The table lists 13 crystals of space group P-43m with their mean nearest-neighbour distance, density and band gap, calculated with PBE in GPAW 26.7.0.

```
crystal,mean nearest-neighbour distance (Å),density (g/cm³),band gap (eV)
Na3Ag5Se4,2.8202,5.504,0.000
Li3SbTe4,2.7875,3.399,0.807
Na3Li4AgS4,2.6553,2.373,2.244
V4W4Si3Sn,2.5611,8.763,0.000
CuAg3Cl4,2.4569,4.286,0.470
Ge3Sn4C,2.4463,5.628,0.000
Ti4Ni3PtSi4,2.4348,6.161,0.435
GePb4C3,2.4132,8.727,0.000
Zn3CdS4,2.3908,4.218,1.676
Y3BePS4,2.3836,3.567,1.729
In4P3N,2.3760,5.020,0.000
Fe4P,2.1068,6.123,0.000
ZnCd3O4,2.0888,6.221,0.000
```

V4W4Si3Sn has the highest density in the table, 8.763 g/cm³, and Na3Li4AgS4 the lowest, 2.373 g/cm³. The density and the band gap tend to move in opposite directions: a higher density usually means a smaller band gap. The tendency does not hold for Ti4Ni3PtSi4 and In4P3N. Although Ti4Ni3PtSi4 has the higher density, 6.161 g/cm³ compared with 5.020 g/cm³, its band gap of 0.435 eV is larger than the 0.000 eV of In4P3N. The density is 4.286 g/cm³ for CuAg3Cl4 and 4.218 g/cm³ for Zn3CdS4, nearly the same. The band gap, however, is 0.470 eV for CuAg3Cl4 and 1.676 eV for Zn3CdS4. Of the crystals listed, 3 contain sulfur. Their mean density is 3.386 g/cm³, compared with 5.983 g/cm³ for the others.